Unnamed-code calculations at the LDA level were carried out for 7 crystals of space group P6_3/mmc that contain nitrogen, and the resulting density, band gap and lattice parameter a are tabulated below.

| crystal | density (g/cm³) | band gap (eV) | a (Å) |
|---|---|---|---|
| MnMoN2 | 8.440 | 0.00 | 2.799 |
| VMoN2 | 8.076 | 0.00 | 2.780 |
| Ti2InN | 6.837 | 0.00 | 3.028 |
| MoN | 9.459 | 0.00 | 2.818 |
| ScN | 3.823 | 0.25 | 3.660 |
| Zr2SN2 | 5.777 | 0.52 | 3.571 |
| MgMoN2 | 6.461 | 0.82 | 2.863 |

The lattice parameter a ranges from 2.780 Å for VMoN2 to 3.660 Å for ScN. Crystals with a larger lattice parameter a tend to have a lower density.

Against this trend, the density of MoN (9.459 g/cm³) is higher than that of VMoN2 (8.076 g/cm³), even though the lattice parameter a of MoN (2.818 Å) is larger than that of VMoN2 (2.780 Å). Averaged over the 4 crystals that contain molybdenum, the lattice parameter a is 2.815 Å. For the other crystals the average is 3.420 Å.

Band gaps calculated with LDA are usually smaller than measured ones. LDA usually gives volumes slightly below the measured values. The densities are accordingly slightly too high.